The table lists the mean nearest-neighbour distance, band gap, ionisation energy and electron affinity of 7 films that contain nitrogen, all calculated with r2SCAN in GPAW.

| crystal | crystal structure | film | mean nearest-neighbour distance (Å) | band gap (eV) | ionisation energy (eV) | electron affinity (eV) |
|---|---|---|---|---|---|---|
| AlN(001) | – | 8 Å, Al at the surface | 2.009 | 3.83 | 5.0 | 1.122 |
| InAlN2(001) | – | 8 Å, In at the surface | 2.020 | 0.33 | 1.8 | 1.468 |
| YN(110) | rock salt | 8.6 Å | 2.323 | 0.19 | 2.6 | 2.445 |
| Al2PN(11-20) | P3m1 | 8.6 Å | 1.975 | 1.55 | 5.2 | 3.675 |
| BN(110) | zinc blende | 7.7 Å | 1.509 | 3.05 | 6.8 | 3.768 |
| InN(11-20) | wurtzite | 3.6 Å | 2.050 | 1.26 | 5.5 | 4.279 |
| In2AsN(100) | Pmn2_1 | 5.8 Å | 2.229 | 0.87 | 5.3 | 4.453 |

BN(110) has the highest ionisation energy in the table, 6.8 eV, while InAlN2(001) has the lowest, 1.8 eV. As the electron affinity goes up, the ionisation energy mostly goes up with it. Take In2AsN(100) and BN(110): the electron affinity is larger for In2AsN(100) (4.453 eV against 3.768 eV), but the ionisation energy is lower (5.3 eV against 6.8 eV).